# Fermi velocity and density of states near the Fermi level of crystals that contain iridium

To get a feel for how such data can be read, we start from a table of 7 crystals that contain iridium. Their Fermi velocity and density of states near the Fermi level were calculated with r2SCAN in GPAW. Before these calculations, the crystal structures had already been relaxed with a different method, PBE. The mean atomic mass is listed only for comparison, since it can be found from the formula without any calculation.

| crystal | mean Fermi velocity (×10⁵ m/s) | DOS within 0.2 eV of the Fermi level (states/eV per atom) | mean atomic mass (u) |
|---|---|---|---|
| InIr (CsCl type) | 3.17 | 0.6 | 153.5 |
| KInIr (half-Heusler) | 3.21 | 0.8 | 115.4 |
| NiCuIr2 (P-6m2) | 3.31 | 0.9 | 126.7 |
| AlCoCuIr (F-43m) | 4.35 | 0.6 | 85.4 |
| Al2RhIr (Heusler) | 4.66 | 0.3 | 87.3 |
| Al2CuIr (P4/mmm) | 6.72 | 0.3 | 77.4 |
| Al2PtIr (P4/mmm) | 8.75 | 0.2 | 110.3 |

The density of states near the Fermi level and the Fermi velocity generally move in opposite directions here: where the density of states near the Fermi level is higher, the Fermi velocity is usually lower. An exception can be found in NiCuIr2 and InIr. With 0.9 states/eV per atom, NiCuIr2 has a higher density of states near the Fermi level than InIr with 0.6 states/eV per atom, yet its Fermi velocity (3.31 ×10⁵ m/s) is higher than the Fermi velocity of InIr (3.17 ×10⁵ m/s). Reading down the column, we find that the density of states near the Fermi level is highest for NiCuIr2, at 0.9 states/eV per atom, and lowest for Al2PtIr, at 0.2 states/eV per atom.